This table gives calculated band gap on the k-point mesh and maximum atomic spin moment for 7 crystals of space group P2_1/c that contain oxygen. The method is r2SCAN, and the program is VASP. All calculations start from structures that had been relaxed with PBE+U. Gaps under 0.1 eV are given as zero. The mean atomic mass is not a calculated result. It follows directly from the formula.

| crystal | gap on the k-point mesh (eV) | max. spin moment of an atom (μB) | mean atomic mass (u) |
|---|---|---|---|
| K4Na2Mn2O7 | 1.2 | 2.6 | 28 |
| GaNi2OsO6 | 0.8 | 2.1 | 47 |
| CoSeO3F | 0.8 | 3.1 | 34 |
| Co2Ag2O3 | 0.0 | 2.6 | 55 |
| Sc2Mn2Fe2O9 | 0.8 | 4.0 | 30 |
| Li2CoS2O8 | 1.9 | 2.7 | 20 |
| Ni3P2O8 | 2.6 | 1.7 | 28 |

- Ni3P2O8 has the largest band gap on the k-point mesh in the table, 2.6 eV, and Co2Ag2O3 has the smallest, at 0.0 eV.
- In general, the mean atomic mass is lower where the band gap on the k-point mesh is larger, though not in every case.
- The tendency does not hold for Ni3P2O8 and Li2CoS2O8. The band gap on the k-point mesh of Ni3P2O8 is larger (2.6 eV against 1.9 eV), but its mean atomic mass is higher (28 u against 20 u).